### Table of quasiparticle mass enhancement, Sommerfeld coefficient and maximum lasting d-shell moment for crystals that contain titanium

Here we give the quasiparticle mass enhancement, Sommerfeld coefficient and maximum lasting d-shell moment of 8 crystals that contain titanium. The values come from PBEsol+DMFT calculations in w2dynamics. The atomic positions and cells had been relaxed with PBEsol before these runs. DMFT describes the paramagnet at 600 K.

```
crystal     structure  mass enhancement  Sommerfeld coefficient γ (mJ/(K²·mol of atoms))  max. lasting moment of a d shell (μB)
TiNb2Co4Ag       R-3m             1.641                                            4.785                                  0.542
Ti2Al5Co       P4/mmm             1.446                                            2.596                                  0.487
ZrTi            P-6m2             1.117                                            2.214                                  0.156
TiAl10W          P312             1.173                                            1.347                                  0.407
ZrHfTiN3         Imm2             1.139                                            1.008                                  0.148
TiSi2            Fddd             1.098                                            0.956                                  0.070
HfTi3CN3        Pm-3m             1.142                                            0.936                                  0.082
BaTiSe3          P4mm             1.051                                            0.324                                  0.010
```

TiNb2Co4Ag has the largest Sommerfeld coefficient in the table, 4.785 mJ/(K²·mol of atoms). BaTiSe3 has the smallest, 0.324 mJ/(K²·mol of atoms). The maximum lasting d-shell moment and the Sommerfeld coefficient tend to rise together. A larger maximum lasting d-shell moment usually comes with a larger Sommerfeld coefficient. ZrTi and TiAl10W are a counterexample. With 0.407 μB against 0.156 μB, TiAl10W has the larger maximum lasting d-shell moment. But its Sommerfeld coefficient is smaller: 1.347 mJ/(K²·mol of atoms), against 2.214 mJ/(K²·mol of atoms) for ZrTi.